**Effective electron mass and band gap of crystals of two elements**

Calculated values of effective electron mass and band gap are reported here for 8 crystals of two elements. They were obtained with SIESTA at the PBE level. Structural relaxation had been carried out with PBEsol before the present calculations. We note that the mean atomic mass follows from the composition and was not computed.

```
crystal,structure,electron mass (mₑ),mean atomic mass (u),band gap (eV)
Si7Ge,R3m,0.27,33.65,0.5
Al4C3,R-3m,0.34,20.57,1.3
BaSe,rock salt,0.36,108.15,2.3
Ta2O5,Pmmn,0.41,63.13,2.1
Nb2O5,C2/c,1.19,37.97,2.5
HfO2,P2_1/c,1.28,70.16,4.0
ZrO2,P2_1/c,1.41,41.07,3.5
TiO2,P2_1/c,1.85,26.62,2.2
```

As a rule, though not in every case, the band gap is larger for crystals whose effective electron mass is larger. TiO2 and Nb2O5 provide a counterexample. The effective electron mass of TiO2 is larger (1.85 mₑ against 1.19 mₑ), but the band gap of TiO2 is smaller (2.2 eV against 2.5 eV).